# Calculated density, mean nearest-neighbour distance and band gap for crystals that contain sodium

Below are density, mean nearest-neighbour distance and band gap of 15 crystals that contain sodium. None of the values is measured. They were computed in VASP with SCAN. Unlike the other columns, the mean atomic mass is taken from the formula.

| crystal | density (g/cm³) | mean nearest-neighbour distance (Å) | mean atomic mass (u) | band gap (eV) |
|---|---|---|---|---|
| NaReS4 (I4_1/amd) | 3.38 | 2.25 | 56.2 | 0.467 |
| Na4Br3Cl (Pm-3m) | 3.10 | 2.91 | 45.9 | 5.244 |
| NaBr (rock salt) | 3.33 | 2.95 | 51.4 | 5.038 |
| NaRhO2 (R-3m) | 6.14 | 2.14 | 39.5 | 1.918 |
| NaScF4 (R-3m) | 3.35 | 2.12 | 24.0 | 6.916 |
| Cs2NaSbCl6 (Fm-3m) | 3.36 | 2.88 | 62.3 | 3.348 |
| KNaTe (half-Heusler) | 2.70 | 3.36 | 63.2 | 2.505 |
| Na2O (antifluorite) | 2.50 | 2.37 | 20.7 | 2.634 |
| NaLiCl2 (P4/mmm) | 2.19 | 2.67 | 25.2 | 6.516 |
| Na2Te (antifluorite) | 3.03 | 3.14 | 57.9 | 2.643 |
| NaTaN2 (R-3m) | 8.19 | 2.20 | 58.0 | 1.541 |
| NaAu (CsCl type) | 9.04 | 2.97 | 110.0 | 0.000 |
| NaScTe2 (I4/mcm) | 4.24 | 3.00 | 80.8 | 1.243 |
| NaYS2 (R-3m) | 3.26 | 2.78 | 44.0 | 2.706 |
| NaInF4 (R-3m) | 4.74 | 2.17 | 35.6 | 4.947 |

The mean atomic mass and the mean nearest-neighbour distance tend to rise together. Crystals with a higher mean atomic mass mostly have a larger mean nearest-neighbour distance. Compare NaRhO2 with Na2O. The mean atomic mass of NaRhO2 is higher, at 39.5 u against 20.7 u. The mean nearest-neighbour distance of NaRhO2 is smaller, at 2.14 Å against 2.37 Å. This breaks the trend.